**Sheets that contain hafnium: minimum direct gap, electron affinity and ionisation energy**

Table 1 lists the minimum direct gap, electron affinity and ionisation energy of 17 sheets that contain hafnium, calculated at the LDA level with Quantum ESPRESSO. Prior to these calculations, all structures were relaxed with PBE+D3(BJ).

| crystal | form | minimum direct gap (eV) | electron affinity (eV) | ionisation energy (eV) |
|---|---|---|---|---|
| HfNCl | 2 layers | 2.1 | 4.3 | 6.4 |
| HfIN | single layer | 2.1 | 4.3 | 5.2 |
| HfBrN | 3 layers | 2.3 | 4.5 | 6.3 |
| HfCdCl6 | single layer | 3.6 | 4.6 | 8.1 |
| ZrHfN2Cl2 | single layer | 2.2 | 4.9 | 6.9 |
| Hf3TeSe5 | single layer | 1.2 | 5.2 | 5.4 |
| HfSeS | single layer | 1.5 | 5.3 | 5.9 |
| HfSe2 | 2 layers | 1.4 | 5.3 | 5.7 |
| ZrHfSe4 | single layer | 0.3 | 5.4 | 5.7 |
| ZrHf2Se6 | 2 layers | 1.2 | 5.4 | 5.7 |
| HfPtS4 | single layer | 1.0 | 5.4 | 6.2 |
| Zr3HfSe8 | 2 layers | 0.2 | 5.5 | 5.7 |
| ZrHf3Se4S4 | 2 layers | 0.5 | 5.5 | 6.0 |
| HfS2 | 5 layers | 1.7 | 5.5 | 6.4 |
| ZrHf2S6 | 2 layers | 1.1 | 5.6 | 6.5 |
| ZrHfS4 | 4 layers | 0.9 | 5.6 | 6.5 |
| HfTiS4 | 2 layers | 0.2 | 6.0 | 6.2 |

A mean minimum direct gap of 2.6 eV is found for the 3 crystals that contain chlorine, and one of 1.1 eV for all others. Across the table, electron affinity and minimum direct gap broadly move in opposite directions. One departure from this trend involves ZrHf2S6 and ZrHfSe4: although the electron affinity of ZrHf2S6 is larger (5.6 eV versus 5.4 eV), its minimum direct gap, 1.1 eV, is larger than that of ZrHfSe4, 0.3 eV.